# Change in volume per atom and distance to the site's neighbours across silicon-doped crystals

This table holds calculated values of change in volume per atom and distance to the site's neighbours for 16 silicon-doped crystals. The calculations used PET-OMat-S and were run in UPET.

\begin{tabular}{lrrrr}
\hline
crystal & crystal structure & defect & change in volume (\%) & mean distance to neighbours (Å) \\
\hline
Al2O3 & C2/m & Si-doped, cell of 30 atoms & -1.890 & 1.6658 \\
Al4GaSb5 & Imm2 & Si-doped, cell of 30 atoms & -1.725 & 2.4583 \\
GaAlN2 & P3m1 & Si-doped, cell of 36 atoms & -1.438 & 1.7918 \\
GeSb2Te4 & R-3m & Si-doped, cell of 28 atoms & -1.278 & 2.9115 \\
LaAlO3 & R-3c & Si-doped, cell of 40 atoms & -1.236 & 1.8201 \\
Li3Al2 & R-3m & Si-doped, cell of 35 atoms & -1.052 & 2.9019 \\
AlCuO2 & R-3m & Si-doped, cell of 28 atoms & -0.899 & 1.8215 \\
Al2Pt & antifluorite & Si-doped, cell of 24 atoms & -0.833 & 2.5122 \\
Fe3Ge & Fm-3m & Si-doped, cell of 32 atoms & -0.729 & 2.4235 \\
Al2GaAsP2 & Imm2 & Si-doped, cell of 30 atoms & -0.726 & 2.3536 \\
Al2SbP & P-4m2 & Si-doped, cell of 32 atoms & -0.668 & 2.4724 \\
GaAlSb2 & R3m & Si-doped, cell of 28 atoms & -0.107 & 2.6516 \\
AlGaAsP & P3m1 & Si-doped, cell of 36 atoms & 0.185 & 2.3983 \\
TiNb2C3 & Immm & Si-doped, cell of 30 atoms & 3.271 & 2.4087 \\
LiBO2 & I-42d & Si-doped, cell of 32 atoms & 3.317 & 1.6449 \\
Ga3AlN4 & Pm & Si-doped, cell of 32 atoms & 4.981 & 2.2513 \\
\hline
\end{tabular}

Sorting the crystals by change in volume per atom gives no recognizable pattern in the distance to the site's neighbours. Of all entries, Si-doped GeSb2Te4 has the largest distance to the site's neighbours, 2.9115 Å, and Si-doped LiBO2 the smallest, 1.6449 Å.